The table contains 12 films with (11-20) faces. For each crystal it shows the minimum direct gap, electron affinity and ionisation energy, calculated with LDA in VASP. The crystal structures were relaxed beforehand with a different method, PBE.

| crystal | crystal structure | film | minimum direct gap (eV) | electron affinity (eV) | ionisation energy (eV) |
|---|---|---|---|---|---|
| Mg2AsI(11-20) | R3m | 4.4 Å | 2.03 | 3.65 | 5.43 |
| Si(11-20) | R-3 | 16.5 Å, H-capped | 0.35 | 4.26 | 4.51 |
| SiGe(11-20) | P3m1 | 6.0 Å, H-capped | 1.43 | 3.43 | 4.86 |
| AlN(11-20) | wurtzite | 9.4 Å | 2.94 | 3.19 | 6.13 |
| InAs(11-20) | wurtzite | 8.7 Å | 0.92 | 4.40 | 5.31 |
| GeSn3(11-20) | P3m1 | 4.5 Å, H-capped | 2.17 | 3.37 | 5.46 |
| MgSiO3(11-20) | R3c | 9.8 Å | 3.28 | 3.58 | 6.86 |
| LiGaSe2(11-20) | R3m | 4.1 Å | 2.47 | 4.03 | 6.48 |
| Cs2RbTlI4(11-20) | – | 11 Å, Tl at the surface | 3.34 | 2.23 | 5.57 |
| Al2CS(11-20) | P3m1 | 6.9 Å | 1.58 | 3.68 | 5.13 |
| Ge(11-20) | R-3 | 7.5 Å, H-capped | 1.10 | 3.89 | 4.80 |
| Bi(11-20) | R-3m | 6.9 Å | 0.40 | 4.54 | 4.69 |

When the crystals are compared by electron affinity, those with a larger electron affinity mostly have a smaller minimum direct gap. Compare LiGaSe2(11-20) and SiGe(11-20). LiGaSe2(11-20) has the larger electron affinity, 4.03 eV against 3.43 eV. Its minimum direct gap, however, is larger: 2.47 eV against 1.43 eV.

Compare Mg2AsI(11-20) and MgSiO3(11-20). Their electron affinities are close, 3.65 eV against 3.58 eV. Their minimum direct gaps are not: 2.03 eV against 3.28 eV. The largest electron affinity in the table belongs to Bi(11-20) (4.54 eV), and the smallest to Cs2RbTlI4(11-20) (2.23 eV).